### Gallium-doped crystals compared by substitution energy and distance to the site's neighbours

For 6 gallium-doped crystals, the substitution energy and distance to the site's neighbours were calculated with PET-OMat-S, using UPET. The results are collected in the table that follows.

| crystal | crystal structure | defect | substitution energy (eV) | mean distance to neighbours (Å) |
|---|---|---|---|---|
| Na2MgC2O6 | R-3 | Ga-doped, cell of 44 atoms | 2.4 | 1.768 |
| Ge2SiN4 | R3m | Ga-doped, cell of 28 atoms | 0.6 | 1.929 |
| Si4Ge | R-3m | Ga-doped, cell of 30 atoms | 0.4 | 2.418 |
| Cu2GeO4 | I4_1/amd | Ga-doped, cell of 28 atoms | 0.2 | 1.884 |
| Al5Cu2 | P-1 | Ga-doped, cell of 35 atoms | 0.2 | 2.756 |
| Ti2AlN | P6_3/mmc | Ga-doped, cell of 32 atoms | −0.1 | 2.913 |

- As a rule, though not without exceptions, the substitution energy falls as the distance to the site's neighbours rises.
- The tendency does not hold everywhere. For Ga-doped Si4Ge, the distance to the site's neighbours is 2.418 Å, above the 1.884 Å of Ga-doped Cu2GeO4, but the substitution energy of Ga-doped Si4Ge, 0.4 eV, is higher than that of Ga-doped Cu2GeO4, 0.2 eV.
- A mean distance to the site's neighbours of 2.077 Å is found for the 3 entries that contain germanium, compared with 2.479 Å for the rest.
- Among these crystals, Ga-doped Ti2AlN has the largest distance to the site's neighbours, at 2.913 Å, and Ga-doped Na2MgC2O6 the smallest, at 1.768 Å.

The defect energies apply to neutral defects, with atoms exchanged with the pure elements.